The table below lists the surface energy, band gap and mean nearest-neighbour distance of 13 films with (11-20) faces that contain copper, calculated at the r2SCAN level with the unnamed plane-wave code.

| crystal | crystal structure | film | surface energy (J/m²) | band gap (eV) | mean nearest-neighbour distance (Å) |
|---|---|---|---|---|---|
| ThCu2(11-20) | P6/mmm | 10.8 Å | 1.617 | 0.0 | 2.657 |
| CuScO2(11-20) | R-3m | 6.4 Å | 1.149 | 2.5 | 1.863 |
| CuAuSn2(11-20) | P-6m2 | 10.8 Å | 0.782 | 0.0 | 2.617 |
| ScInCu(11-20) | P6_3/mmc | 4.5 Å | 1.318 | 0.0 | 2.726 |
| ScInCu2O4(11-20) | P-3m1 | 6.5 Å | 1.070 | 0.8 | 1.875 |
| GaCuO2(11-20) | R-3m | 8.9 Å | 1.178 | 1.0 | 1.863 |
| AlCu(11-20) | R-3m | 5.5 Å | 1.303 | 0.0 | 2.476 |
| CuAuPdSn2(11-20) | P3m1 | 4.4 Å | 0.689 | 0.0 | 2.667 |
| AlInCu2O4(11-20) | P-3m1 | 4.7 Å | 1.107 | 0.6 | 1.852 |
| Al3Cu2(11-20) | P-3m1 | 4.1 Å | 1.132 | 0.0 | 2.485 |
| Al3Cu3Ag(11-20) | R3m | 6.9 Å | 1.170 | 0.0 | 2.551 |
| Al4CuPt(11-20) | R-3m | 4.1 Å | 1.466 | 0.0 | 2.430 |
| CuBi(11-20) | NiAs type | 6.6 Å | 0.662 | 0.0 | 2.661 |

Of the crystals listed, ThCu2(11-20) has the highest surface energy (1.617 J/m²) and CuBi(11-20) the lowest (0.662 J/m²). The band gap and the surface energy do not appear to be related in any consistent way here.